We compute the distance to the site's neighbours and density of states near the Fermi level of 6 point defects in crystals that contain titanium with LDA, using GPAW, and collect the results in the table.

| crystal | crystal structure | defect | mean distance to neighbours (Å) | DOS within 0.4 eV of the Fermi level (states/eV per atom) |
|---|---|---|---|---|
| Y2Ti2SiGe | P4mm | Al-doped, cell of 24 atoms | 2.87 | 1.1 |
| TiMo3N4 | P-3m1 | 25% S | 2.40 | 0.5 |
| MgTiB4 | P6/mmm | 25% C | 1.67 | 0.2 |
| TiTa2NbC4 | Cmmm | 25% Ge | 2.46 | 0.4 |
| TiSi | Pnma | 25% Bi | 2.79 | 0.5 |
| TiN | rock salt | 12.5% O | 2.17 | 0.4 |

The distance to the site's neighbours reaches its maximum for Al-doped Y2Ti2SiGe (2.87 Å) and its minimum for MgTiB4 with 25% C (1.67 Å). Crystals with a larger distance to the site's neighbours mostly have a higher density of states near the Fermi level as well. An exception is TiTa2NbC4 with 25% Ge, whose distance to the site's neighbours of 2.46 Å is larger than that of TiMo3N4 with 25% S (2.40 Å), while its density of states near the Fermi level, 0.4 states/eV per atom, is lower than that of TiMo3N4 with 25% S, 0.5 states/eV per atom.